## Films that contain oxygen: calculated ionisation energy and electron affinity

The ionisation energy and electron affinity of 12 films that contain oxygen are tabulated below. I obtained them from calculations with HSE06@PBE, carried out in GPAW. I did not relax the structures in this step. They had been relaxed with LDA beforehand.

| crystal | crystal structure | film | ionisation energy (eV) | electron affinity (eV) |
|---|---|---|---|---|
| GeO2(100) | rutile | 4.4 Å | 9.955 | 5.56 |
| GaPO4(110) | C222_1 | 4.8 Å | 9.668 | 3.24 |
| SiO2(001) | P4_12_12 | 5.1 Å | 9.040 | 3.71 |
| Li2NbBiO6(11-20) | R-3 | 10.3 Å | 8.366 | 5.84 |
| In2O3(0001) | R-3c | 7.2 Å | 7.728 | 4.58 |
| GaInO3(0001) | R-3 | 9.3 Å | 7.535 | 3.94 |
| SiGeN2O(010) | Cc | 11.2 Å | 7.500 | 3.60 |
| LiGaO2(11-20) | R-3m | 5.8 Å | 7.233 | 2.96 |
| ZrHfO4(100) | Pmmn | 3.5 Å | 7.153 | 1.66 |
| CaZrO3(11-20) | P3m1 | 7.1 Å | 5.689 | 0.89 |
| LaYO3(010) | P2_1/m | 5.6 Å | 4.929 | 1.09 |
| RbLiO(11-20) | P6_3/mmc | 3.4 Å | 2.868 | 0.87 |

Crystals with a higher ionisation energy tend to have a larger electron affinity as well, though not in every case. An example against the trend: GaPO4(110) has a higher ionisation energy than In2O3(0001), 9.668 eV compared with 7.728 eV, and still a smaller electron affinity, 3.24 eV compared with 4.58 eV. GeO2(100) has the highest ionisation energy in the table, at 9.955 eV, and RbLiO(11-20) the lowest ionisation energy, at 2.868 eV.